In this table, 17 crystals that contain sodium appear with their band gap, bulk modulus, Young's modulus and mean nearest-neighbour distance. None of the numbers were measured. All were calculated with PBE in the unnamed plane-wave code.

```
crystal,structure,band gap (eV),bulk modulus (GPa),Young's modulus (GPa),mean nearest-neighbour distance (Å)
Na2HgSI,P4/mmm,0.00,20.54,22.1,2.894
NaLi2TlTe3,P4/mmm,0.00,24.52,22.3,2.989
Na2LiTlTe3,P4/mmm,0.00,22.79,18.5,3.069
Na3TlTe3,Pm-3m,0.00,21.30,15.2,3.156
Na2Au2GePb,Cm,0.00,41.82,40.8,2.812
Na2CdSi,F-43m,0.00,32.75,38.6,3.017
NaZrS2,R3m,0.00,59.50,78.5,2.676
Na4MgTe2Cl2,I4/mmm,0.73,24.91,33.4,2.796
Na5Li2AgO4,C2/m,1.08,40.84,37.6,2.145
K4Na2Al2As3P,Cm,1.13,22.13,36.3,2.849
Na3SbSe2S2,Fmm2,1.38,17.20,20.8,2.614
NaCuAg2I4,P-42m,1.40,22.68,14.9,2.760
Na6CuAuO4,Cmmm,1.50,39.19,41.0,2.118
NaYZr2O6,Fm-3m,2.48,160.59,201.7,2.229
NaSbO3,R-3,2.67,71.23,88.9,2.081
NaLaHf2O6,Cmmm,2.91,149.96,231.9,2.183
NaNbO3,R-3,4.09,76.78,97.5,1.997
```

A close match in mean nearest-neighbour distance does not mean a close match in band gap. Na5Li2AgO4 has 2.145 Å and NaLaHf2O6 2.183 Å, yet the band gap is 1.08 eV for the one and 2.91 eV for the other. As a tendency, band gap drops as mean nearest-neighbour distance grows. Entries with a larger mean nearest-neighbour distance generally show a smaller band gap.

Not every pair follows this. K4Na2Al2As3P has a larger mean nearest-neighbour distance than NaZrS2, 2.849 Å against 2.676 Å, yet its band gap is larger: 1.13 eV against 0.00 eV. For the crystals that contain oxygen, 6 in number, the mean band gap is 2.46 eV. The rest come to 0.42 eV.